## Table of minimum direct gaps: crystals that contain magnesium

Values: minimum direct gaps of 16 crystals that contain magnesium, obtained from G0W0@PBE calculations run in VASP. Before these calculations, the structures were relaxed using PBEsol. No calculation is needed for the mean atomic mass: the formula gives it.

```
crystal            mean atomic mass (u)  minimum direct gap (eV)
MgAlSe2I (P2/m)                      67                      2.5
MgBe2N2 (P-3m1)                      14                      6.7
CaMgCl4 (P4/mmm)                     34                      5.7
MgO (P4_2/mnm)                       20                      5.7
BaMg2Sb2 (P-3m1)                     86                      2.2
Mg2OsH6 (Fm-3m)                      27                      4.7
Mg2CdHg3O6 (C2/m)                    72                      3.1
MgZnO2 (P4/mmm)                      30                      4.6
MgO (Pm-3n)                          20                      5.4
Mg2As2O7 (C2/m)                      28                      5.9
Mg3NF3 (Pm-3m)                       21                      6.4
MgScSe2I (P2/m)                      71                      2.5
Mg3TeC (Pm-3m)                       43                      1.2
Mg2AsI (P3m1)                        63                      2.6
MgI2 (P6_3/mmc)                      93                      3.3
Mg4Te2SeS (P-42m)                    58                      3.1
```

- At the extremes of minimum direct gap stand MgBe2N2 with 6.7 eV and Mg3TeC with 1.2 eV.
- In most pairs of crystals, the one with the higher mean atomic mass has the smaller minimum direct gap.
- Compare MgI2 and Mg3TeC: the mean atomic mass is 93 u against 43 u, so higher for MgI2, but the minimum direct gap of MgI2, 3.3 eV, is larger than the 1.2 eV of Mg3TeC.
- For the 4 crystals that contain iodine, the minimum direct gap averages 2.7 eV. For the others it averages 4.6 eV.